## Calculated elastic constant C12 and longitudinal speed of sound of crystals that contain tantalum

For 12 crystals that contain tantalum, the table shows the elastic constant C12 and longitudinal speed of sound. These were obtained from PBE calculations in CP2K.

```
crystal          structure  C12 (GPa)  longitudinal speed of sound (km/s)
Ta3WC4               Pm-3m        121                                6.59
TaNbCN              P4/mmm        273                                7.03
TaAs                I4_1md        152                                4.99
TiTaGe2               R-3m         76                                4.76
YTaSi2O8             I-4m2         53                                7.64
TaW2                I4/mmm        176                                4.84
TaMoC2              P4/mmm        283                                7.23
TiTaRu2            Heusler        194                                5.38
TaHg3           Cu3Au type         92                                3.20
TaMnAlRh             F-43m        138                                5.91
CaTaO3    cubic perovskite         87                                6.26
TaV2           cubic Laves        167                                5.00
```

The data give no clear trend between the elastic constant C12 and the longitudinal speed of sound. If only the 3 crystals that contain carbon are counted, the mean elastic constant C12 is 226 GPa. The other crystals give a mean of 126 GPa.